### Computed longitudinal speed of sound and shear modulus across crystals of three elements

For 7 crystals of three elements, the longitudinal speed of sound and shear modulus were calculated with PET-OMat-S using UPET 0.3.1. The results are given below.

\begin{tabular}{lrr}
\hline
crystal & longitudinal speed of sound (km/s) & shear modulus (GPa) \\
\hline
Co5CuPt2 (P3m1) & 4.918 & 85 \\
Fe2Co4Ni (C2/m) & 5.357 & 60 \\
GdScSi2 (Amm2) & 5.529 & 55 \\
Si2SnC (Pmm2) & 5.414 & 28 \\
Al4InSb5 (R3m) & 4.222 & 25 \\
In2SbP (P-4m2) & 3.907 & 24 \\
In4Sb3P (Pmm2) & 3.602 & 21 \\
\hline
\end{tabular}

The longitudinal speed of sound ranges from 3.602 km/s for In4Sb3P to 5.529 km/s for GdScSi2. The longitudinal speed of sound and the shear modulus generally rise together across the table. The tendency does not hold for GdScSi2 and Co5CuPt2. Although GdScSi2 has the higher longitudinal speed of sound, 5.529 km/s compared with 4.918 km/s, its shear modulus of 55 GPa is lower than the 85 GPa of Co5CuPt2. Although Fe2Co4Ni and Si2SnC differ little in longitudinal speed of sound, with 5.357 km/s and 5.414 km/s, the shear modulus is 60 GPa for Fe2Co4Ni and 28 GPa for Si2SnC.